Calculated change in volume per atom and distance to the site's neighbours of point defects in crystals that contain indium

The table below lists the change in volume per atom and distance to the site's neighbours of 7 point defects in crystals that contain indium, all calculated with r2SCAN in VASP.

```
crystal     crystal structure                      defect  change in volume (%)  mean distance to neighbours (Å)
GaIn2N3                  P3m1  Hg-doped, cell of 24 atoms                   0.6                            2.259
InCuSe2                 I-42d  Cd-doped, cell of 32 atoms                  -0.3                            2.642
Al5InSb6                   Pm                    8.33% Sn                   0.1                            2.689
In6As5P                  P3m1  Ge-doped, cell of 48 atoms                  -0.2                            2.506
AlGa4InP6                  R3  Pb-doped, cell of 24 atoms                   3.9                            2.673
AlGaIn2As4                R3m                      25% Ge                  -1.5                            2.482
GaInSb2                  P3m1  Cd-doped, cell of 36 atoms                  -0.6                            2.776
```

There is no clear trend linking change in volume per atom and distance to the site's neighbours among these crystals. Of all the crystals here, Cd-doped GaInSb2 has the largest distance to the site's neighbours (2.776 Å) and Hg-doped GaIn2N3 the smallest (2.259 Å).